### Calculated minimum direct gap and effective electron mass for crystals of four elements

This report covers 8 crystals of four elements. Their minimum direct gap and effective electron mass were obtained from PBE+U calculations carried out with SIESTA 5.4.2. We did not relax the structures with the same method. They had been relaxed with PBEsol before these calculations. The mean atomic mass in the table is not a result of the calculations but follows directly from the formula.

| crystal | structure | minimum direct gap (eV) | mean atomic mass (u) | electron mass (mₑ) |
|---|---|---|---|---|
| La4AlCuO8 | C2/m | 1.0 | 55.30 | 1.422 |
| LiAuRe2O8 | I-4 | 1.3 | 58.69 | 0.773 |
| NaAuRe2O8 | I-4 | 1.4 | 60.03 | 0.743 |
| BaTi2SnO6 | Amm2 | 2.3 | 44.78 | 0.958 |
| Sr2HfTiO6 | P4/m | 3.1 | 49.76 | 0.649 |
| BaZr2PbO6 | I4mm | 3.3 | 62.30 | 0.576 |
| Li2TaSbO6 | R-3 | 3.3 | 41.26 | 0.634 |
| BaSrHf2O6 | Imm2 | 4.0 | 67.79 | 0.574 |

Most crystals with a larger effective electron mass show a smaller minimum direct gap, but this holds as a tendency rather than a rule. An example that breaks the trend is BaTi2SnO6, which has a larger effective electron mass than LiAuRe2O8 (0.958 mₑ and 0.773 mₑ) but a minimum direct gap that is larger (2.3 eV and 1.3 eV). BaSrHf2O6 has the largest minimum direct gap in the table, at 4.0 eV, and La4AlCuO8 has the smallest minimum direct gap, at 1.0 eV.